Calculations with SevenNet-l3i5 in SevenNet 0.13.0 give the bulk modulus and longitudinal speed of sound of the 15 crystals that contain palladium listed here.

\begin{tabular}{lrr}
\hline
crystal & bulk modulus (GPa) & longitudinal speed of sound (km/s) \\
\hline
TiV3Co2Pd2Si4 (Pm) & 183.27 & 6.295 \\
TiV3Pd4Si4 (Pm) & 177.16 & 5.907 \\
CoNi2Pd (P2/m) & 212.76 & 5.706 \\
VNi2Pd3Si2Ge (Pm) & 179.36 & 5.330 \\
Ni3Pd (Pmmn) & 192.23 & 5.206 \\
MnCoNi3Pd3 (Pmm2) & 158.02 & 5.060 \\
PdRu (P-3m1) & 218.76 & 5.059 \\
MnFePd6 (Fm-3m) & 169.85 & 4.978 \\
MnCoNiPd (Pmmm) & 138.59 & 4.969 \\
NiPd5Ge3 (Amm2) & 151.94 & 4.378 \\
LiPd (R-3m) & 80.03 & 4.229 \\
Cu3Pd3Sn2 (Pmm2) & 126.00 & 3.984 \\
ThPdSn (half-Heusler) & 90.35 & 3.604 \\
Cd7Pd3 (Im-3m) & 64.52 & 3.044 \\
La9Pd2Pt4 (P1) & 49.64 & 2.552 \\
\hline
\end{tabular}

The longitudinal speed of sound generally follows the bulk modulus. A higher bulk modulus usually comes with a higher longitudinal speed of sound, though not in every case. PdRu and TiV3Pd4Si4 go against this tendency. The bulk modulus of PdRu is higher (218.76 GPa against 177.16 GPa), while its longitudinal speed of sound is lower: 5.059 km/s against 5.907 km/s. The highest bulk modulus in the table belongs to PdRu (218.76 GPa), the lowest to La9Pd2Pt4 (49.64 GPa).